Each row of the table is one of 6 crystals of space group P3m1, and the columns give the minimum direct gap, maximum zone-centre phonon frequency without LO shift and lattice parameter c. These values were obtained by calculation with RPBE in VASP.

| crystal | minimum direct gap (eV) | max. phonon at Γ, no LO shift (cm⁻¹) | c (Å) |
|---|---|---|---|
| MgSiSbN | 0.215 | 834 | 6.5362 |
| Zn2TeSe | 0.493 | 187 | 7.0069 |
| HgPbSe2 | 0.503 | 146 | 8.4465 |
| AlInAsP | 0.617 | 352 | 6.8607 |
| MgSiN2 | 1.378 | 1015 | 5.3360 |
| Zn2SeS | 1.403 | 272 | 6.5639 |

Sort the rows by maximum zone-centre phonon frequency without LO shift and the lattice parameter c mostly drops as you go, so a higher maximum zone-centre phonon frequency without LO shift usually means a smaller lattice parameter c. AlInAsP and Zn2SeS run against this tendency. AlInAsP has the higher maximum zone-centre phonon frequency without LO shift of the two (352 cm⁻¹ and 272 cm⁻¹), while its lattice parameter c is larger (6.8607 Å and 6.5639 Å).

The highest maximum zone-centre phonon frequency without LO shift belongs to MgSiN2 (1015 cm⁻¹), the lowest to HgPbSe2 (146 cm⁻¹). Splitting the table helps here. Crystals that contain selenium, 3 in all, average 202 cm⁻¹ in maximum zone-centre phonon frequency without LO shift, and the rest average 734 cm⁻¹.